Results for crystals of two elements: density of states near the Fermi level and Fermi velocity

Below are calculated values for 14 crystals of two elements. The table gives the density of states near the Fermi level and Fermi velocity, computed with PBE in GPAW. These calculations start from structures relaxed with a different method, PBEsol. The formula alone gives the mean atomic mass. No calculation was needed for it.

```
crystal             DOS within 0.2 eV of the Fermi level (states/eV per atom)  mean Fermi velocity (×10⁵ m/s)  mean atomic mass (u)
AlNi3 (P-6m2)                                                           1.245                             2.3                  50.8
NbCu (I4_1/amd)                                                         1.105                             2.8                  78.2
MgPd3 (Cu3Au type)                                                      0.976                             3.6                  85.9
Ta3Zn (Pmm2)                                                            0.901                             3.0                 152.1
HfRh3 (Cu3Au type)                                                      0.853                             4.4                 121.8
RuGe2 (fluorite)                                                        0.806                             4.6                  82.1
Fe2Pd (I4/mmm)                                                          0.802                             3.5                  72.7
WMo (Cmme)                                                              0.551                             7.3                 139.9
NbAl (I4_1/amd)                                                         0.544                             4.3                  59.9
TiAu (P4/nmm)                                                           0.522                             4.2                 122.4
W3Mo (Cmmm)                                                             0.495                             7.3                 161.9
CaN2 (I4/mmm)                                                           0.440                             5.5                  22.7
PtSn (NiAs type)                                                        0.366                             9.7                 156.9
TaB2 (P6/mmm)                                                           0.313                             9.1                  67.5
```

As a tendency, the density of states near the Fermi level is lower in crystals whose Fermi velocity is higher. Compare RuGe2 with TiAu. The Fermi velocity is 4.6 ×10⁵ m/s for RuGe2 and 4.2 ×10⁵ m/s for TiAu. The density of states near the Fermi level is 0.806 states/eV per atom for RuGe2 and 0.522 states/eV per atom for TiAu, so it is higher for the crystal with the higher Fermi velocity. At the top of the range in Fermi velocity is PtSn, with 9.7 ×10⁵ m/s. At the bottom is AlNi3, with 2.3 ×10⁵ m/s.